## Computed defect formation energy and maximum shift of a host atom for point defects in crystals that contain vanadium

Calculations with rev-vdW-DF2 in VASP gave the defect formation energy and maximum shift of a host atom listed here for 8 point defects in crystals that contain vanadium.

<table>
<tr><th>crystal</th><th>crystal structure</th><th>defect</th><th>defect formation energy (eV)</th><th>max. shift of a host atom (Å)</th></tr>
<tr><td>VMoS4</td><td>P-6m2</td><td>V vacancy, cell of 23 atoms</td><td>4.7</td><td>0.59</td></tr>
<tr><td>VCrTe2Se2</td><td>P-6m2</td><td>Te-on-Cr antisite, cell of 24 atoms</td><td>3.5</td><td>0.22</td></tr>
<tr><td>VMoSe2S2</td><td>P-6m2</td><td>V vacancy, cell of 23 atoms</td><td>3.5</td><td>0.05</td></tr>
<tr><td>VWS4</td><td>P-6m2</td><td>S vacancy (next to 3 W), cell of 23 atoms</td><td>3.4</td><td>0.05</td></tr>
<tr><td>VMoTe4</td><td>P-6m2</td><td>Mo vacancy, cell of 23 atoms</td><td>2.9</td><td>0.08</td></tr>
<tr><td>VReMo2S8</td><td>Pmm2</td><td>Mo-on-S antisite (next to 2 Mo and 1 Re), cell of 24 atoms</td><td>2.8</td><td>0.26</td></tr>
<tr><td>VMoTe3Se</td><td>P3m1</td><td>V vacancy, cell of 23 atoms</td><td>1.9</td><td>0.03</td></tr>
<tr><td>VFeTe4</td><td>P-6m2</td><td>Te vacancy (next to 3 V), cell of 23 atoms</td><td>1.6</td><td>1.66</td></tr>
</table>

No clear relation between maximum shift of a host atom and defect formation energy showed up in this table.

Defect energies were for neutral defects, with atoms exchanged with the pure elements.